**Calculated mean nearest-neighbour distance, formation energy and density of crystals that contain cadmium**

Values of mean nearest-neighbour distance, formation energy and density for 11 crystals that contain cadmium are given below. They were calculated with VASP at the PBE level. Mean atomic mass comes from the chemical formula, not from the calculations. Not all of these crystals are known to be makeable. The calculations do not settle this, and some exist only on paper.

```json
[
  {"crystal": "Mg2ZnCdO4", "structure": "Pm", "mean nearest-neighbour distance (Å)": 2.019, "formation energy (eV/atom)": -1.92, "mean atomic mass (u)": 36, "density (g/cm³)": 4.5},
  {"crystal": "MgZn2Cd2O5", "structure": "R3m", "mean nearest-neighbour distance (Å)": 2.032, "formation energy (eV/atom)": -1.46, "mean atomic mass (u)": 46, "density (g/cm³)": 5.4},
  {"crystal": "Zn5CdO6", "structure": "P31m", "mean nearest-neighbour distance (Å)": 2.016, "formation energy (eV/atom)": -1.36, "mean atomic mass (u)": 45, "density (g/cm³)": 5.7},
  {"crystal": "Zn3CdO4", "structure": "R3m", "mean nearest-neighbour distance (Å)": 2.015, "formation energy (eV/atom)": -1.29, "mean atomic mass (u)": 47, "density (g/cm³)": 5.8},
  {"crystal": "ZnCdO2", "structure": "P6_3mc", "mean nearest-neighbour distance (Å)": 2.050, "formation energy (eV/atom)": -1.17, "mean atomic mass (u)": 52, "density (g/cm³)": 6.0},
  {"crystal": "La2CdGeO6", "structure": "P4/mmm", "mean nearest-neighbour distance (Å)": 2.126, "formation energy (eV/atom)": -2.12, "mean atomic mass (u)": 56, "density (g/cm³)": 6.8},
  {"crystal": "Cd5Ge3H", "structure": "I4/mcm", "mean nearest-neighbour distance (Å)": 2.443, "formation energy (eV/atom)": 0.23, "mean atomic mass (u)": 87, "density (g/cm³)": 7.0},
  {"crystal": "CdSb", "structure": "Pmmm", "mean nearest-neighbour distance (Å)": 3.097, "formation energy (eV/atom)": 0.11, "mean atomic mass (u)": 117, "density (g/cm³)": 7.1},
  {"crystal": "CdCuPb2O4", "structure": "P4/mmm", "mean nearest-neighbour distance (Å)": 2.131, "formation energy (eV/atom)": -0.76, "mean atomic mass (u)": 82, "density (g/cm³)": 7.9},
  {"crystal": "TiBeCdPb2", "structure": "P4/nmm", "mean nearest-neighbour distance (Å)": 2.708, "formation energy (eV/atom)": 0.36, "mean atomic mass (u)": 117, "density (g/cm³)": 7.9},
  {"crystal": "Cd2Ni6HgPb3", "structure": "P-6m2", "mean nearest-neighbour distance (Å)": 2.672, "formation energy (eV/atom)": 0.04, "mean atomic mass (u)": 117, "density (g/cm³)": 10.5}
]
```

Where the mean atomic mass is higher, the density is mostly higher too. The tendency does not hold for CdSb and CdCuPb2O4. Here CdSb has the higher mean atomic mass, 117 u against 82 u, but a lower density, 7.1 g/cm³ against 7.9 g/cm³. The volume per atom of CdSb is 27.360 Å³, against 17.242 Å³ for CdCuPb2O4. This explains why CdSb is less dense despite its heavier atoms. Density is mean atomic mass over volume per atom.